### Calculated density and mean nearest-neighbour distance for crystals that contain tellurium

This memo covers 16 crystals that contain tellurium. For each one the table gives density and mean nearest-neighbour distance, as calculated with rev-vdW-DF2 in VASP 6.6.1.

```
crystal       structure  density (g/cm³)  mean nearest-neighbour distance (Å)
SnPb4Te4S           R3m            7.653                                3.157
GeTe          NiAs type            6.052                                3.021
Sn6Te5Se           Amm2            6.378                                2.913
TlGeTe3           P-31m            6.904                                2.699
NbTeS             P-6m2            6.217                                2.652
Ge4SnTe4Se         P4mm            5.804                                2.866
TaGe2SbTe5         P3m1            7.025                                2.834
SnPb4Te4Se          R3m            7.731                                3.189
Zr3WTe7Se            Pm            6.966                                2.797
WMo3Te7S             Pm            7.812                                2.690
Sn4Te2Se3S3          Pm            5.569                                2.716
Sc2Ge3Te4Se2        R3m            5.520                                2.771
FeTe          NiAs type            8.442                                2.591
Al2CuGeTe5         P3m1            6.011                                2.781
Zr2WSnTe8          P3m1            7.164                                2.880
ZrHfTeSeS2           Pm            5.972                                2.630
```

The largest mean nearest-neighbour distance in the table belongs to SnPb4Te4Se, at 3.189 Å, and the smallest to FeTe, at 2.591 Å. We could not find any clear link between mean nearest-neighbour distance and density in these results.

Keep in mind that these calculations cannot show whether all of these crystals can be made. Some of them exist only on paper.